### Single layers that contain chlorine: ionisation energy, minimum direct gap and electron affinity

We report the ionisation energy, minimum direct gap and electron affinity of 14 single layers that contain chlorine. The values were obtained from PBE calculations in GPAW 26.7.0.

| crystal | ionisation energy (eV) | minimum direct gap (eV) | electron affinity (eV) |
|---|---|---|---|
| Mg2Br3Cl | 7.4 | 4.852 | 2.551 |
| GeSnCl4 | 6.8 | 2.821 | 4.453 |
| Mg2ZnCl6 | 8.0 | 4.783 | 3.221 |
| InCl3 | 8.2 | 3.821 | 4.407 |
| HgSnCl4 | 6.9 | 2.300 | 4.902 |
| CaCdCl4 | 8.1 | 4.116 | 4.000 |
| CaMgCl4 | 8.2 | 5.549 | 2.705 |
| CaZnCl4 | 7.9 | 4.239 | 3.845 |
| Hg2Br3Cl | 7.3 | 2.960 | 4.352 |
| Cd2Br3Cl | 7.3 | 3.281 | 4.050 |
| CdCl2 | 8.0 | 3.906 | 4.117 |
| AgPb4ClO4 | 5.7 | 2.914 | 2.814 |
| Zn2Br3Cl | 7.1 | 3.577 | 3.548 |
| GaCl3 | 8.0 | 3.837 | 4.165 |

In most cases, the crystals with the larger minimum direct gap also have the higher ionisation energy. Mg2Br3Cl and InCl3 run against this tendency. Mg2Br3Cl has the larger minimum direct gap of the two (4.852 eV against 3.821 eV), yet its ionisation energy is lower (7.4 eV against 8.2 eV). Across the table, the minimum direct gap spans from 2.300 eV for HgSnCl4 up to 5.549 eV for CaMgCl4. Hg2Br3Cl and AgPb4ClO4 have nearly the same minimum direct gap, 2.960 eV and 2.914 eV, but their ionisation energy differs clearly, 7.3 eV against 5.7 eV.